Using MACE at the MACE-MPA-0 level, we have calculated the transverse speed of sound, bulk modulus and density of 13 crystals of space group Cm, and the table below sets them side by side.

```json
[
  {"crystal": "Mg4Zn3HgTe6Se2", "transverse speed of sound (km/s)": 1.82, "bulk modulus (GPa)": 39, "density (g/cm³)": 4.7},
  {"crystal": "BaSrAlGa7", "transverse speed of sound (km/s)": 2.17, "bulk modulus (GPa)": 45, "density (g/cm³)": 5.5},
  {"crystal": "AlGaInAs3", "transverse speed of sound (km/s)": 2.36, "bulk modulus (GPa)": 62, "density (g/cm³)": 4.7},
  {"crystal": "VW2Si5Ge", "transverse speed of sound (km/s)": 4.23, "bulk modulus (GPa)": 237, "density (g/cm³)": 8.6},
  {"crystal": "Ca5MgSe6", "transverse speed of sound (km/s)": 1.44, "bulk modulus (GPa)": 31, "density (g/cm³)": 2.8},
  {"crystal": "Ta4Nb2O15", "transverse speed of sound (km/s)": 2.60, "bulk modulus (GPa)": 112, "density (g/cm³)": 6.8},
  {"crystal": "TaNb3As4", "transverse speed of sound (km/s)": 3.42, "bulk modulus (GPa)": 185, "density (g/cm³)": 9.0},
  {"crystal": "FeCoPd2", "transverse speed of sound (km/s)": 2.40, "bulk modulus (GPa)": 158, "density (g/cm³)": 9.9},
  {"crystal": "CaMg5Se6", "transverse speed of sound (km/s)": 2.20, "bulk modulus (GPa)": 46, "density (g/cm³)": 3.1},
  {"crystal": "MgZn2Te2Se", "transverse speed of sound (km/s)": 1.98, "bulk modulus (GPa)": 43, "density (g/cm³)": 4.6},
  {"crystal": "ZrTaNb2N4", "transverse speed of sound (km/s)": 3.82, "bulk modulus (GPa)": 336, "density (g/cm³)": 9.4},
  {"crystal": "BaSr3Hg2Bi4", "transverse speed of sound (km/s)": 1.14, "bulk modulus (GPa)": 28, "density (g/cm³)": 7.2},
  {"crystal": "Lu2NbAlO7", "transverse speed of sound (km/s)": 2.80, "bulk modulus (GPa)": 120, "density (g/cm³)": 6.1}
]
```

The density ranges from 2.8 g/cm³ for Ca5MgSe6 up to 9.9 g/cm³ for FeCoPd2. We can see a general tendency here: where the density is higher, the bulk modulus is mostly higher as well. BaSr3Hg2Bi4 is one case that doesn't fit. Its density of 7.2 g/cm³ is higher than the 3.1 g/cm³ of CaMg5Se6. Its bulk modulus of 28 GPa is lower than the 46 GPa of CaMg5Se6.